The table below lists the net spin moment per atom and surface energy of 12 films with (10-10) faces, as calculated with PBE in VASP.

| crystal | crystal structure | film | net moment per atom (μB) | surface energy (J/m²) |
|---|---|---|---|---|
| MnCdTe2(10-10) | P-3m1 | 11.0 Å | 1.2 | 0.277 |
| Mn3CdTe4(10-10) | P-3m1 | 3.7 Å | 1.6 | 0.353 |
| FeGe(10-10) | P6/mmm | 7.2 Å | 0.9 | 1.314 |
| FePd(10-10) | R-3m | 4.7 Å | 1.7 | 1.561 |
| Mn3Ga2InNi6(10-10) | P-3m1 | 10.8 Å | 1.1 | 1.658 |
| AlCo(10-10) | R-3m | 5.5 Å | 0.4 | 1.698 |
| FePt(10-10) | R-3m | 4.7 Å | 1.7 | 1.787 |
| NiPt(10-10) | R-3m | 6.3 Å | 0.6 | 1.912 |
| Ni(10-10) | hcp | 10.8 Å | 0.6 | 1.958 |
| Fe2Ni(10-10) | P-3m1 | 3.5 Å | 2.2 | 2.186 |
| Co(10-10) | hcp | 8.6 Å | 1.7 | 2.279 |
| Co3Mo(10-10) | P6_3/mmc | 13.3 Å | 0.4 | 2.784 |

For the 4 crystals that contain iron, the net spin moment per atom averages 1.6 μB. The remaining crystals average 0.9 μB. If the crystals are sorted by net spin moment per atom, the values of surface energy show no recognisable trend.